Crystals of space group P6/mmm: mean nearest-neighbour distance, Fermi velocity and density

Here are 16 crystals of space group P6/mmm, and for each one we've got the mean nearest-neighbour distance, Fermi velocity and density, computed with SCAN using VASP.

| crystal | mean nearest-neighbour distance (Å) | mean Fermi velocity (×10⁵ m/s) | density (g/cm³) |
|---|---|---|---|
| Al | 2.692 | 13.6 | 2.654 |
| ScB2 | 2.048 | 6.3 | 3.690 |
| ScC2 | 1.892 | 6.8 | 4.533 |
| Ti | 2.700 | 2.2 | 4.671 |
| TiC2 | 1.848 | 5.6 | 5.022 |
| VB2 | 1.908 | 5.1 | 5.205 |
| Zr | 2.985 | 3.4 | 6.595 |
| TiGa2 | 2.598 | 3.1 | 6.769 |
| In | 3.044 | 12.2 | 7.129 |
| SnSb | 3.073 | 14.3 | 7.169 |
| MoB2 | 1.960 | 6.8 | 7.472 |
| TaAl2 | 2.636 | 4.3 | 8.208 |
| Nb | 2.658 | 4.8 | 8.471 |
| TaP2 | 2.536 | 7.5 | 9.304 |
| TaB2 | 1.992 | 9.2 | 12.403 |
| Ta | 2.685 | 5.1 | 16.788 |

If you try to line up mean nearest-neighbour distance against Fermi velocity here, no pattern really shows up. With mean nearest-neighbour distance at 2.692 Å and 2.685 Å, Al and Ta are practically twins there, but not in Fermi velocity, where they have 13.6 ×10⁵ m/s and 5.1 ×10⁵ m/s.